# Table of band gaps for crystals of space group C2

For 12 crystals of space group C2, the band gaps were calculated with WC in SIESTA and are given in the table. Relaxation of the crystal structures had been carried out with PBE in advance. Values of the mean atomic mass derive from the formula rather than from the calculations.

\begin{tabular}{lrr}
\hline
crystal & mean atomic mass (u) & band gap (eV) \\
\hline
Si2GeO6 & 25 & 4.45 \\
Si2SnO6 & 30 & 3.15 \\
HfSi3O8 & 33 & 5.55 \\
ZrTiGe4O12 & 35 & 3.12 \\
TiVSi3Ge & 43 & 0.00 \\
Si2GeSn3N8 & 43 & 0.81 \\
Y2TaNbO8 & 48 & 3.61 \\
TaNbN2 & 75 & 0.46 \\
TeSe2 & 95 & 0.53 \\
RbK3Pd6Te8 & 103 & 0.36 \\
Rb3KPd6Te8 & 109 & 0.45 \\
Te2Se & 111 & 0.31 \\
\hline
\end{tabular}

Where the band gap is larger, the mean atomic mass is usually lower. TeSe2 does not follow this tendency. Compared with TiVSi3Ge, it has the larger band gap (0.53 eV against 0.00 eV), but the higher mean atomic mass (95 u against 43 u). Averaged over the 5 crystals that contain oxygen, the band gap is 3.98 eV. Over the other crystals it is 0.42 eV. The largest band gap in the table is found for HfSi3O8 (5.55 eV), the smallest for TiVSi3Ge (0.00 eV).